## Computed maximum shift of a host atom and defect formation energy of selected point defects in crystals that contain oxygen

This file covers 14 point defects in crystals that contain oxygen. Their maximum shift of a host atom and defect formation energy are results of calculations with MACE-MPA-0 in MACE, not measured values.

| crystal | crystal structure | defect | max. shift of a host atom (Å) | defect formation energy (eV) |
|---|---|---|---|---|
| In2Ge2O7 | C2/m | Ge interstitial, cell of 34 atoms | 0.92 | 2.3 |
| MgO | wurtzite | H interstitial, cell of 49 atoms | 0.83 | 1.2 |
| ScTaSi2O8 | I-4m2 | Si vacancy (site 1 of 2), cell of 35 atoms | 0.74 | 11.8 |
| SnSiO4 | P-42_1m | O vacancy (4-fold site), cell of 23 atoms | 0.70 | 4.2 |
| RbLi6BiO6 | R-3m | O vacancy, cell of 27 atoms | 0.40 | 2.8 |
| RbLaRu2O6 | P4/mmm | O vacancy (site 3 of 3), cell of 29 atoms | 0.34 | 3.7 |
| InCu7O4 | P2/m | Cu vacancy (site 2 of 4), cell of 23 atoms | 0.29 | −0.3 |
| GeSnO4 | Pnc2 | O vacancy (next to 2 Ge and 1 Sn), cell of 23 atoms | 0.28 | 4.0 |
| LuNbO4 | P2/c | Nb vacancy, cell of 23 atoms | 0.26 | 16.2 |
| AlGaIn2O6 | R3 | In-on-Al antisite, cell of 40 atoms | 0.22 | 4.1 |
| CdSb2O6 | P-31m | H interstitial, cell of 28 atoms | 0.21 | −0.4 |
| Zn2Cd3O5 | R-3m | Cd vacancy (site 1 of 2), cell of 29 atoms | 0.19 | 2.4 |
| AlInCu2O4 | R-3m | Cu-on-Al antisite, cell of 32 atoms | 0.14 | 5.7 |
| Mg2ZnO3 | P-3m1 | Zn vacancy, cell of 23 atoms | 0.09 | 4.0 |

In this table, the maximum shift of a host atom and the defect formation energy show no clear relation. Of the crystals listed, the Nb vacancy in LuNbO4 has the highest defect formation energy (16.2 eV) and the H interstitial in CdSb2O6 the lowest (−0.4 eV). Defect energies are given for neutral defects, with atoms exchanged with the pure elements.